Volume per atom and effective electron mass across crystals of space group R3m

The table below lists the volume per atom and effective electron mass of 8 crystals of space group R3m, calculated with r2SCAN in VASP 6.6.1.

```
crystal     volume per atom (Å³)  electron mass (mₑ)
YScIn2N4                    12.9                 0.4
B5Sb2P3                     14.2                 0.3
LuGe3H3O6                   14.5                 0.9
SrZrO2                      19.2                 1.0
GeSnTeSe                    28.2                 0.2
AlCdSbSe                    29.1                 0.1
ZnHg2PbSe4                  29.9                 0.1
Mg5Te3Se2                   30.6                 0.2
```

For the other crystals the mean effective electron mass is 0.7 mₑ, whereas the 4 crystals that contain selenium average 0.2 mₑ. Where the effective electron mass is larger, the volume per atom is usually smaller. The trend has exceptions. SrZrO2 has a larger effective electron mass than YScIn2N4 (1.0 mₑ against 0.4 mₑ), yet its volume per atom, 19.2 Å³, is larger than that of YScIn2N4, 12.9 Å³. Some of the crystals considered here exist only on paper, and calculations like these do not show which of them can be made.